Band gap and lattice parameter a of crystals of space group P3m1 that contain phosphorus

Values: band gap and lattice parameter a of 15 crystals of space group P3m1 that contain phosphorus, obtained from LDA calculations run in GPAW 26.7.0. Mean atomic mass comes from the formula, not from the calculations.

```
crystal    band gap (eV)  mean atomic mass (u)  a (Å)
AlBP2                0.3                 24.93  3.465
Al2BP3               0.8                 26.28  3.614
AlGaAsP              1.1                 50.65  3.903
Al2GaAs2P            1.2                 50.75  3.938
Al2InAs2P            1.3                 58.27  4.030
AlInAsP              0.9                 61.92  4.028
AlSbAsP              0.0                 63.66  3.853
Ga4As3P              0.7                 66.83  3.934
TiPI                 0.6                 68.58  3.605
GaInAsP              0.0                 72.61  4.029
AlTlAsP              0.0                 84.31  4.064
In3As2P              0.0                 87.55  4.209
In2SbP               0.0                 95.59  4.310
Cd2PI                0.0                 95.67  4.286
Hg2PCl               0.0                116.90  4.230
```

The largest lattice parameter a belongs to In2SbP (4.310 Å), the smallest to AlBP2 (3.465 Å). The lattice parameter a mostly rises with the mean atomic mass: a higher mean atomic mass tends to come with a larger lattice parameter a. The trend fails for TiPI against Al2GaAs2P. With the higher mean atomic mass (68.58 u against 50.75 u), TiPI has the smaller lattice parameter a (3.605 Å against 3.938 Å). Ga4As3P is another exception: its mean atomic mass is higher than that of Al2InAs2P (66.83 u against 58.27 u), yet its lattice parameter a of 3.934 Å is smaller than the 4.030 Å of Al2InAs2P. The lattice parameter a grows steadily down the group: AlGaAsP 3.903 Å, AlInAsP 4.028 Å, AlTlAsP 4.064 Å. Averaged over the 5 crystals that contain indium, the lattice parameter a is 4.121 Å, against 3.889 Å for the remainder.